The table collects the calculated effective electron mass and formation energy of 7 crystals of space group Pmn2_1, obtained with PBE as implemented in VASP.

| crystal | electron mass (mₑ) | formation energy (eV/atom) |
|---|---|---|
| NbAsO4 | 1.696 | −1.97 |
| TiSiO4 | 1.190 | −2.78 |
| GePbCl4 | 0.718 | −0.98 |
| LiAgCl2 | 0.440 | −1.17 |
| OsTeSe | 0.429 | −0.10 |
| In2PCl | 0.247 | −0.40 |
| MnCdS2 | 0.108 | −0.58 |

Across the table, a larger effective electron mass mostly coincides with a lower formation energy. One deviation is seen for OsTeSe compared with MnCdS2: the effective electron mass is larger for OsTeSe (0.429 mₑ) than for MnCdS2 (0.108 mₑ), whereas the formation energy of OsTeSe (−0.10 eV/atom) is higher than that of MnCdS2 (−0.58 eV/atom). The highest formation energy in the table is found for OsTeSe (−0.10 eV/atom), and the lowest formation energy for TiSiO4 (−2.78 eV/atom).